Calculated band gap and surface energy for a set of films with (010) faces

We report the band gap and surface energy of 19 films with (010) faces. All values were obtained from PBE calculations performed with VASP 6.6.1.

| crystal | crystal structure | film | band gap (eV) | surface energy (J/m²) |
|---|---|---|---|---|
| KScBr4(010) | Cmmm | 10.6 Å | 2.542 | 0.022 |
| GaInAs2(010) | Cm | 4.2 Å | 1.482 | 0.377 |
| MgSiSb2(010) | Pna2_1 | 9.0 Å | 0.815 | 0.379 |
| Al2InSb2As(010) | Cm | 4.4 Å | 1.407 | 0.400 |
| Ga3InAs4(010) | Cm | 10.4 Å | 0.921 | 0.422 |
| GaAlSb2(010) | Pmc2_1 | 22.7 Å | 0.547 | 0.459 |
| ZnBe3TeSe2S(010) | Cm | 3.8 Å | 1.778 | 0.589 |
| Ti2NbN3(010) | Immm | 8.6 Å | 0.000 | 1.274 |
| TaNbWC3(010) | Imm2 | 8.9 Å | 0.000 | 1.388 |
| AlBN2(010) | Cm | 5.4 Å | 2.115 | 1.474 |
| Al3CoNi2(010) | Cmmm | 18.4 Å | 0.000 | 1.578 |
| Mg3CdO4(010) | C2/m | 6.2 Å | 0.962 | 1.636 |
| WMoSi2Ge2(010) | Amm2 | 4.6 Å | 0.000 | 1.797 |
| PtIrSi2(010) | P2_1/m | 8.9 Å | 0.000 | 1.882 |
| CoNiSiGe(010) | Pmn2_1 | 16.0 Å | 0.000 | 2.027 |
| ZrHfN2(010) | C2/m | 7.9 Å | 0.000 | 2.457 |
| NbPt2(010) | Immm | 8.0 Å | 0.000 | 2.594 |
| Ta2WMo2(010) | Cm | 6.8 Å | 0.000 | 2.879 |
| Hf2CN(010) | C2/m | 6.5 Å | 0.000 | 3.197 |

A higher surface energy is, for the most part, accompanied by a smaller band gap. A counterexample is given by AlBN2(010) and MgSiSb2(010). With a surface energy of 1.474 J/m², AlBN2(010) exceeds MgSiSb2(010) (0.379 J/m²) in this respect, but its band gap, 2.115 eV, is larger than the 0.815 eV found for MgSiSb2(010). A comparable exception arises for Mg3CdO4(010) and Ti2NbN3(010). The higher surface energy belongs to Mg3CdO4(010) (1.636 J/m², compared with 1.274 J/m² for Ti2NbN3(010)), but the band gap of Mg3CdO4(010), 0.962 eV, is larger than that of Ti2NbN3(010), 0.000 eV.